## Density and volume per atom of crystals of space group Pm that contain silicon, calculated values

Calculated values of the density and volume per atom are reported here for 8 crystals of space group Pm that contain silicon. All calculations used PBEsol as implemented in the unnamed code.

\begin{tabular}{lrr}
\hline
crystal & density (g/cm³) & volume per atom (Å³) \\
\hline
Si5GeP8 & 2.756 & 19.8 \\
Li4Zn2SiGeO8 & 3.861 & 10.4 \\
Si3GeSn2N8 & 4.762 & 12.6 \\
VCo4Ni3Si4 & 7.425 & 10.7 \\
Zr3HfSi2C2 & 7.780 & 14.2 \\
Pd7PtSi4Ge4 & 9.148 & 15.2 \\
Ni2Pd2Ir4Si5Ge3 & 10.690 & 14.1 \\
Pd3Pt3Si2Ge & 13.227 & 14.4 \\
\hline
\end{tabular}

The highest density in the table belongs to Pd3Pt3Si2Ge (13.227 g/cm³). The lowest belongs to Si5GeP8 (2.756 g/cm³). For these crystals, density and volume per atom vary largely independently of one another. The density of a crystal is obtained by dividing its mean atomic mass by its volume per atom. If mass is given in u and volume in Å³, multiplication by 1.6605 converts the result to g/cm³. Of the crystals listed, 3 contain palladium. Their mean density is 11.022 g/cm³, while that of the others is 5.317 g/cm³.